**A table of maximum atomic spin moment, degree of spin polarisation near the Fermi level and density of states near the Fermi level for crystals that contain sulfur**

We begin with a table of 7 crystals that contain sulfur. It shows the maximum atomic spin moment, degree of spin polarisation near the Fermi level and density of states near the Fermi level of each crystal, calculated in GPAW 26.7.0 with LDA. Before these calculations were made, the structures were relaxed with rev-vdW-DF2.

| crystal | max. spin moment of an atom (μB) | degree of spin polarisation (%) | DOS within 0.2 eV of the Fermi level (states/eV per atom) |
|---|---|---|---|
| MnNiSb2S6 (C2) | 2.06 | 6.86 | 0.606 |
| VReSe2S2 (P-6m2) | 0.39 | 10.46 | 0.839 |
| FeWSeS3 (P3m1) | 1.46 | 42.01 | 0.527 |
| VSnSe3S (P3m1) | 1.17 | 73.65 | 0.530 |
| CrSbS3 (P3m1) | 2.63 | 77.39 | 0.465 |
| MnWSe2S2 (P3m1) | 1.26 | 81.48 | 0.365 |
| VSn2SeS5 (P3m1) | 1.08 | 89.01 | 0.251 |

Broadly speaking, the density of states near the Fermi level decreases as the degree of spin polarisation near the Fermi level increases in this set, so that a higher degree of spin polarisation near the Fermi level generally means a lower density of states near the Fermi level. Not every crystal fits this picture. For VReSe2S2 the degree of spin polarisation near the Fermi level is 10.46 %, which is higher than the 6.86 % of MnNiSb2S6, but for MnNiSb2S6 the density of states near the Fermi level is 0.606 states/eV per atom, and that of VReSe2S2, 0.839 states/eV per atom, is higher. Among these crystals, the density of states near the Fermi level is highest for VReSe2S2 and lowest for VSn2SeS5, with values of 0.839 states/eV per atom and 0.251 states/eV per atom respectively.